Change in volume per atom, substitution energy and distance to the site's neighbours of point defects in crystals that contain tin

We calculate the change in volume per atom, substitution energy and distance to the site's neighbours of 11 point defects in crystals that contain tin with optB88-vdW, using CP2K 2026.2, and collect the results in the table below.

```
crystal,crystal structure,defect,change in volume (%),substitution energy (eV),mean distance to neighbours (Å)
YNbNi2Sn2,R3m,"Ba-doped, cell of 24 atoms",4.3,2.5,3.1707
ReSnS4,P-6m2,"I-doped, cell of 24 atoms",3.8,1.3,2.8814
Sn5C3,P-43m,"Bi-doped, cell of 32 atoms",0.7,0.3,2.7378
Si2GeSn,P3m1,"Sb-doped, cell of 32 atoms",0.4,0.5,2.7184
PtSn2Se5S,P3m1,"As-doped, cell of 36 atoms",-0.2,0.6,2.5753
SnSb2Te4,R-3m,"Se-doped, cell of 28 atoms",-1.0,-0.2,2.9174
SnC,wurtzite,"Al-doped, cell of 36 atoms",-1.5,-1.2,2.0678
HfSnS4,P2/m,"Sc-doped, +1.5% biaxial strain in the (100) plane, cell of 24 atoms",-1.7,0.4,2.5890
Sn,diamond,"Si-doped, cell of 32 atoms",-1.7,0.5,2.6991
PtSnSe4,P-3m1,"W-doped, cell of 24 atoms",-2.5,0.1,2.5604
SnSe2,CdI2 type,"Rh-doped, cell of 27 atoms",-3.9,-0.4,2.5526
```

In most cases, a larger change in volume per atom goes together with a higher substitution energy. Compare Al-doped SnC with W-doped PtSnSe4: Al-doped SnC has the larger change in volume per atom, -1.5 % against -2.5 %, while its substitution energy of -1.2 eV is lower than the 0.1 eV of W-doped PtSnSe4. At the top of the range for substitution energy stands Ba-doped YNbNi2Sn2 with 2.5 eV. At the bottom stands Al-doped SnC with -1.2 eV.

We treat the defects as neutral and compute their energies for atom exchange with the pure elements.